## Formation energy, density and lattice parameter c calculated for crystals of space group P4/mbm that contain boron

The following table gives formation energy, density and lattice parameter c for 7 crystals of space group P4/mbm that contain boron. The values were obtained with MACE-MPA-0, as implemented in MACE 0.3.16. Only the chemical formula is needed for the mean atomic mass, so it is not a result of the calculations.

| crystal | mean atomic mass (u) | formation energy (eV/atom) | density (g/cm³) | c (Å) |
|---|---|---|---|---|
| NiPdB | 59 | -0.1508 | 9.3 | 4.60 |
| Nb3B2 | 60 | -0.6508 | 7.8 | 3.31 |
| Nb2MnB2 | 52 | -0.6667 | 7.7 | 3.30 |
| Mo3B2 | 62 | -0.3775 | 9.0 | 3.20 |
| MnMo2B2 | 54 | -0.4523 | 8.5 | 3.19 |
| MnW2B2 | 89 | -0.4187 | 14.1 | 3.17 |
| MnCr2B2 | 36 | -0.4660 | 6.8 | 2.92 |

In this set, MnCr2B2 has the smallest lattice parameter c, 2.92 Å, and NiPdB the largest, 4.60 Å. For these crystals, the density and the lattice parameter c appear unrelated. The lattice parameter c neither rises nor falls consistently down the group in the series MnCr2B2 2.92 Å, MnMo2B2 3.19 Å, MnW2B2 3.17 Å.